The following table gives minimum direct gaps for 13 crystals of space group P6_3/mmc. The values were obtained with optB86b-vdW, as implemented in VASP. The mean atomic mass is not a calculated result but follows directly from the formula.

```
crystal,mean atomic mass (u),minimum direct gap (eV)
SiC,20.0,1.61
Si,28.1,1.06
Na3As,36.0,0.16
MoN2,41.3,1.29
GeC,42.3,1.28
MoS2,53.4,1.68
InS,73.4,0.75
WS2,82.7,1.81
MoSe2,84.6,1.42
InSe,96.9,0.30
WSe2,113.9,1.52
MoTe2,117.0,1.03
WTe2,146.3,1.01
```

Of the crystals listed, WS2 has the largest minimum direct gap (1.81 eV) and Na3As the smallest (0.16 eV). The minimum direct gap does not follow the mean atomic mass in any clear way here. Along MoS2 1.68 eV, MoSe2 1.42 eV, MoTe2 1.03 eV, where a single element moves down its group, the minimum direct gap drops at each step.